Calculated electron affinity, minimum direct gap and ionisation energy for films that contain aluminium

The table lists electron affinity, minimum direct gap and ionisation energy for 18 films that contain aluminium, calculated at the LDA level with GPAW. The crystal structures were relaxed beforehand with PBE.

| crystal | crystal structure | film | electron affinity (eV) | minimum direct gap (eV) | ionisation energy (eV) |
|---|---|---|---|---|---|
| Al3Ga2As5(100) | Imm2 | 6.1 Å | 5.1 | 0.60 | 5.4 |
| AlInS3(10-10) | R-3 | 5.5 Å | 5.0 | 1.60 | 6.5 |
| AlInP2(11-20) | R3m | 6.1 Å | 5.0 | 0.58 | 5.5 |
| AlGaPN(11-20) | P3m1 | 8.9 Å | 4.9 | 0.47 | 5.3 |
| InAlN2(11-20) | R3m | 10.0 Å | 4.7 | 0.92 | 5.5 |
| AlAs(110) | zinc blende | 14.2 Å | 4.7 | 1.37 | 5.5 |
| Al3SbAs2(110) | – | 12 Å, Sb at the surface | 4.5 | 0.99 | 5.0 |
| Al5P4N(100) | Imm2 | 7.5 Å | 4.4 | 1.52 | 5.8 |
| AlGa3AsP3(010) | Cm | 7.9 Å | 4.4 | 1.55 | 5.6 |
| AlGaSbP(11-20) | R3m | 8.3 Å | 4.3 | 1.01 | 5.2 |
| AlGa4P5(100) | Imm2 | 7.8 Å | 4.3 | 1.30 | 5.6 |
| Al2GaAs2P(100) | Imm2 | 8.0 Å | 4.3 | 1.48 | 5.5 |
| AlP(10-10) | wurtzite | 13.5 Å | 4.1 | 1.88 | 5.7 |
| GaAlN2(11-20) | P3m1 | 7.9 Å | 4.0 | 2.05 | 6.0 |
| AlN(110) | zinc blende | 10.9 Å | 3.3 | 2.62 | 5.9 |
| AlH3(010) | Pnnm | 3.7 Å | 3.3 | 3.02 | 6.1 |
| KAlF4(100) | I-4m2 | 11.0 Å | 3.2 | 5.91 | 9.1 |
| Al2B5N7(110) | – | 9 Å, Al at the surface | 2.9 | 0.24 | 3.1 |

The minimum direct gap tends to follow the ionisation energy: a higher ionisation energy usually comes with a larger minimum direct gap. The tendency does not hold for AlInP2(11-20) and AlGaSbP(11-20). With a higher ionisation energy (5.5 eV against 5.2 eV), AlInP2(11-20) still has a smaller minimum direct gap (0.58 eV against 1.01 eV). KAlF4(100) has the largest minimum direct gap in the table (5.91 eV), and Al2B5N7(110) has the smallest minimum direct gap (0.24 eV).